Ionisation energy, band gap and electron affinity of films with (10-10) faces that contain nitrogen

The table below lists the ionisation energy, band gap and electron affinity of 10 films with (10-10) faces that contain nitrogen, all calculated with HSE06@PBE in GPAW. The atomic positions and cell shapes had already been relaxed with PBE before the present calculations.

```
crystal	crystal structure	film	ionisation energy (eV)	band gap (eV)	electron affinity (eV)
BN(10-10)	wurtzite	11.1 Å	7.28	5.3	1.980
Al5GaN6(10-10)	P31m	9.4 Å	6.76	4.0	2.729
Al5InN6(10-10)	P31m	9.6 Å	6.92	3.6	3.339
AlGa5N6(10-10)	P31m	9.6 Å	6.78	3.2	3.628
AlN(10-10)	P6_3/mmc	5.7 Å	5.84	2.9	2.944
GaN(10-10)	wurtzite	11.2 Å	6.54	2.6	3.894
AlGa2In3N6(10-10)	P31m	15.2 Å	6.03	1.6	4.410
Ga3InN4(10-10)	–	11 Å, In at the surface	5.60	1.4	4.210
AlIn5N6(10-10)	P31m	5.3 Å	5.83	1.2	4.646
In2AsN(10-10)	–	8 Å, N at the surface	5.13	0.6	4.556
```

On the whole, the band gap is smaller where the electron affinity is larger. An exception is found in Al5InN6(10-10) and AlN(10-10), where the crystal with the larger electron affinity, Al5InN6(10-10) (3.339 eV against 2.944 eV), has the larger band gap, 3.6 eV against 2.9 eV. The largest electron affinity in the table belongs to AlIn5N6(10-10) (4.646 eV), the smallest to BN(10-10) (1.980 eV).